The table holds minimum optical phonon frequency, elastic constant C44 and effective electron mass for 6 crystals of two elements. The values come from PBE calculations run in VASP 6.6.1. The mean atomic mass column follows directly from each formula.

```
crystal  structure  min. optical phonon at Γ (cm⁻¹)  C44 (GPa)  mean atomic mass (u)  electron mass (mₑ)
Si3N4        Fd-3m                           304.59        327                    20                0.38
Ge3N4        I-43d                           143.37        146                    39                0.19
AlAs      wurtzite                            70.81         32                    51                0.19
Cu2O         Pn-3m                            68.82          7                    48                0.93
CdS         P6_3mc                            36.32         15                    72                0.12
TiO2      fluorite                           −84.90         29                    27                0.75
```

On the whole, sorting by elastic constant C44 also sorts by minimum optical phonon frequency, with some departures. TiO2 goes against this: its elastic constant C44 is higher than that of Cu2O (29 GPa against 7 GPa), yet its minimum optical phonon frequency is lower (−84.90 cm⁻¹ against 68.82 cm⁻¹). The highest elastic constant C44 in the table belongs to Si3N4 (327 GPa), the lowest to Cu2O (7 GPa). Phonon frequencies below zero are listed as negative numbers but are in fact imaginary. Their presence means that this form of the structure is not stable.